Below are 15 films that contain gold. Their work function and mean nearest-neighbour distance come from calculations with PBEsol in the unnamed code.

| crystal | crystal structure | film | work function (eV) | mean nearest-neighbour distance (Å) |
|---|---|---|---|---|
| CuAuSn2(10-10) | – | 7 Å, Sn at the surface | 4.3 | 2.63 |
| AgAu5(110) | C2/m | 8.2 Å | 4.9 | 2.76 |
| CuAu2Sn3(11-20) | R-3c | 11.1 Å | 4.4 | 2.66 |
| LiGaAu(110) | half-Heusler | 6.4 Å | 3.6 | 2.52 |
| InCuAuSn(10-10) | – | 7 Å, In at the surface | 4.0 | 2.62 |
| AuSn2Sb2(010) | – | 12 Å, Sb at the surface | 4.4 | 2.87 |
| Cu9Ag6Au5(111) | – | 11 Å, Ag at the surface | 4.9 | 2.61 |
| Ag8Au(100) | I4/mmm | 12.9 Å | 4.3 | 2.81 |
| AuO(110) | P2_1/c | 10.9 Å | 6.3 | 2.00 |
| AuSnAs(100) | C2 | 13.3 Å | 4.8 | 2.55 |
| AlAuHg(001) | – | 9 Å, Hg at the surface | 4.6 | 2.80 |
| MgAu2Sn2Pb(11-20) | R3m | 6.9 Å | 4.1 | 2.76 |
| In3Au2Sn5Bi5(100) | – | 9 Å, Au at the surface | 4.3 | 2.96 |
| AlAu4(10-11) | R-3m | 10.3 Å | 4.9 | 2.65 |
| ThCuAuGe2(100) | – | 8 Å, Au at the surface | 4.5 | 2.59 |

We see no clear link between the mean nearest-neighbour distance and the work function here. AuO(110) has the largest work function in the table, at 6.3 eV. LiGaAu(110) has the smallest work function, at 3.6 eV.